Point defects in crystals that contain tin compared by density of states near the Fermi level and change in volume per atom

This table covers 18 point defects in crystals that contain tin. For each, it gives the density of states near the Fermi level and change in volume per atom, calculated with PBEsol in CP2K 2026.2.

| crystal | crystal structure | defect | DOS within 0.4 eV of the Fermi level (states/eV per atom) | change in volume (%) |
|---|---|---|---|---|
| Ge3Sn | R3m | Si-doped, +0.5% biaxial strain in the (0001) plane, cell of 28 atoms | 0.10 | -0.282 |
| SiGe4Sn2Pb | Pm | 12.5% Bi | 0.23 | 1.119 |
| InNi3Sn2 | P6/mmm | Ga-doped, cell of 36 atoms | 0.46 | -0.813 |
| Ge5Sn3 | Pm | 16.7% Sb | 0.25 | 1.240 |
| CuPd2Sn | P4/mmm | 12.5% Pb | 0.41 | 0.713 |
| Sn3P2N2 | P2_1/m | S-doped, cell of 28 atoms | 0.13 | 1.062 |
| Ag3Sn | Pmmn | 25% Sb | 0.26 | 0.442 |
| Cu3Au3Sn5Bi | P3m1 | 11.1% Ag | 0.36 | 0.021 |
| Ti2SnC | P6_3/mmc | Sb-doped, +1.6% biaxial strain in the (0001) plane, cell of 32 atoms | 0.51 | -0.318 |
| SiGe2Sn | P3m1 | Sb-doped, cell of 32 atoms | 0.24 | 2.537 |
| Si5Sn3 | P3m1 | 20% Al | 0.23 | 2.784 |
| Sn4As3 | R-3m | 8.33% P | 0.35 | -0.679 |
| Si2Ge3Sn | P3m1 | Bi-doped, cell of 24 atoms | 0.16 | 3.354 |
| AuSn | NiAs type | 12.5% Ga | 0.38 | 0.687 |
| Cd2SnSe3 | P-3m1 | Ga-doped, cell of 24 atoms | 0.15 | -2.288 |
| ZnNiSn2 | P-3m1 | 25% Ag, −2% biaxial strain in the (0001) plane | 0.40 | 1.936 |
| GeSnPb2 | R3m | 14.3% Sb | 0.23 | 1.767 |
| SiSn | R3m | 6.25% P | 0.20 | -0.015 |

In this table, change in volume per atom and density of states near the Fermi level show no clear relation. The mean change in volume per atom is 1.956 % among the 5 crystals that contain silicon and 0.268 % among the remaining ones.